## Table of maximum zone-centre phonon frequency without LO shift, volume per atom, minimum optical phonon frequency and formation energy for crystals of four elements

Calculations with PBE in VASP give the maximum zone-centre phonon frequency without LO shift, volume per atom, minimum optical phonon frequency and formation energy listed below for 11 crystals of four elements.

<table>
<tr><th>crystal</th><th>max. phonon at Γ, no LO shift (cm⁻¹)</th><th>volume per atom (Å³)</th><th>min. optical phonon at Γ (cm⁻¹)</th><th>formation energy (eV/atom)</th></tr>
<tr><td>CaCdAsBr (Pmm2)</td><td>234.78</td><td>36.534</td><td>30</td><td>-0.9016</td></tr>
<tr><td>In2HgAs2Br2 (C2)</td><td>233.24</td><td>35.267</td><td>33</td><td>-0.3379</td></tr>
<tr><td>BiSbTe2Se (Cm)</td><td>168.64</td><td>33.698</td><td>32</td><td>-0.2211</td></tr>
<tr><td>Pb6TeSe2S3 (P4/mmm)</td><td>187.80</td><td>29.543</td><td>-55</td><td>-0.5075</td></tr>
<tr><td>BeBi3PS4 (P-43m)</td><td>599.53</td><td>24.882</td><td>-116</td><td>-0.1783</td></tr>
<tr><td>NaAgHI (P4mm)</td><td>846.07</td><td>24.286</td><td>-578</td><td>-0.0743</td></tr>
<tr><td>AlBSbAs (Pmm2)</td><td>544.69</td><td>21.233</td><td>76</td><td>0.1658</td></tr>
<tr><td>Y2ScTaO7 (Cmmm)</td><td>782.63</td><td>13.267</td><td>-207</td><td>-3.2530</td></tr>
<tr><td>Y2ScAlN4 (R-3m)</td><td>626.65</td><td>12.353</td><td>99</td><td>-1.4999</td></tr>
<tr><td>YSc2AlN4 (Cm)</td><td>629.02</td><td>11.747</td><td>167</td><td>-1.5542</td></tr>
<tr><td>LiPtClO6 (P312)</td><td>693.35</td><td>11.006</td><td>102</td><td>-0.1766</td></tr>
</table>

The volume per atom ranges from 11.006 Å³ for LiPtClO6 to 36.534 Å³ for CaCdAsBr. As a general tendency, the volume per atom is smaller where the maximum zone-centre phonon frequency without LO shift is higher. An exception is found in NaAgHI and Y2ScAlN4: although the maximum zone-centre phonon frequency without LO shift of NaAgHI is higher (846.07 cm⁻¹ against 626.65 cm⁻¹), its volume per atom is larger than that of Y2ScAlN4 (24.286 Å³ against 12.353 Å³). Among the crystals listed, 3 contain yttrium. Their mean volume per atom is 12.456 Å³, compared with 27.056 Å³ for the rest. Negative values in the phonon table are to be read as imaginary frequencies. Where one occurs, the structure in this form is not stable.